# Crystals of space group P2/m that contain chlorine: volume per atom, density and lattice parameter b

The table lists volume per atom, density and lattice parameter b for 9 crystals of space group P2/m that contain chlorine. I calculated all values with PET-OMat-S+D3(BJ) in UPET 0.3.1.

```
crystal,volume per atom (Å³),density (g/cm³),b (Å)
CaMgCl4,24.84,2.3,3.84
Al2PBrCl2,26.18,2.5,3.75
Sc2PBrCl2,27.06,2.8,4.12
MgZnCl4,21.66,3.0,3.59
AlCuCl4,20.55,3.1,3.46
MgCdCl4,23.74,3.2,3.73
ScAgCl4,24.62,3.3,3.73
ZnCdCl4,23.33,3.8,3.70
Lu2PBrCl2,29.98,4.9,4.37
```

The lattice parameter b is largest for Lu2PBrCl2, with 4.37 Å, and smallest for AlCuCl4, with 3.46 Å. The volume per atom and the lattice parameter b tend to rise together in this table. Al2PBrCl2 and CaMgCl4 go against this. Al2PBrCl2 has the larger volume per atom (26.18 Å³ against 24.84 Å³), yet its lattice parameter b is smaller: 3.75 Å against 3.84 Å. Averaged over the 3 crystals that contain bromine, the lattice parameter b is 4.08 Å. For the others it is 3.67 Å.